### Poisson's ratio, transverse speed of sound and mean nearest-neighbour distance of crystals of space group P4/mmm

Here we list 8 crystals of space group P4/mmm together with their Poisson's ratio, transverse speed of sound and mean nearest-neighbour distance. The values are results of MACE-MPA-0 calculations that we run in MACE 0.3.16.

```
crystal     Poisson's ratio  transverse speed of sound (km/s)  mean nearest-neighbour distance (Å)
AlCo6Cu               0.323                             2.917                               2.4971
Ba2Hf3PbO9            0.265                             3.248                               2.2638
Ta5Mo3                0.369                             2.232                               2.7821
CaIrSO2               0.332                             2.757                               2.2245
Ca4AsPO               0.228                             3.605                               2.5702
IrRu                  0.238                             3.811                               2.7136
LiMgH2                0.206                             4.486                               2.0292
ZrHfB2                0.280                             3.124                               2.4405
```

In most cases, a higher Poisson's ratio goes together with a lower transverse speed of sound. The tendency does not hold for IrRu and Ca4AsPO. With 0.238 against 0.228, IrRu has the higher Poisson's ratio, yet its transverse speed of sound (3.811 km/s) is higher than that of Ca4AsPO (3.605 km/s). For Poisson's ratio, the values run between 0.206 for LiMgH2 and 0.369 for Ta5Mo3.